Calculations with PET-OMAD-S in UPET 0.3.1 were carried out for 16 crystals that contain magnesium. The table gives the resulting elastic constant C11 and mean nearest-neighbour distance. The mean atomic mass requires no calculation of the crystal, as it is fixed by the chemical formula.

```
crystal       structure  C11 (GPa)  mean nearest-neighbour distance (Å)  mean atomic mass (u)
MgHgTe2            P3m1         54                               2.7991                 120.0
MgGeN2             P3m1        235                               1.8761                  31.2
MgCd2Te2Se         P3m1         63                               2.7112                  97.2
MgTe                R3m         53                               2.7861                  76.0
MgZnPd2         Heusler        107                               2.6589                  75.6
MgCdHgS3           P3m1         84                               2.4879                  72.2
MgCd3Te2S2         P3m1         67                               2.5942                  85.1
MgCd2Te2S         I-4m2         68                               2.6677                  89.4
MgZn2CdS4           R3m         97                               2.3629                  49.5
Sr2MgWSe6          I4/m         78                               2.6364                  85.7
MgGeO2             R-3m        264                               2.1894                  32.2
Mg6HgTe7            R3m         57                               2.7896                  88.5
MgZn3Te2S2         P3m1         87                               2.4620                  67.5
MgZn2       cubic Laves        101                               2.7109                  51.7
Mg4Si3SnN8          R3m        261                               1.8272                  25.8
MgCdTe2           P-4m2         56                               2.7926                  98.0
```

As a rule, the crystals whose mean atomic mass is higher are those whose elastic constant C11 is lower. The tendency is not without exceptions. Not every pair follows the trend, however. MgCd2Te2Se has a higher mean atomic mass than MgTe, with 97.2 u compared with 76.0 u, but its elastic constant C11 of 63 GPa is higher than the 53 GPa of MgTe. Dividing the table into the 8 crystals that contain tellurium and the remainder gives mean elastic constants C11 of 63 GPa and 153 GPa, respectively.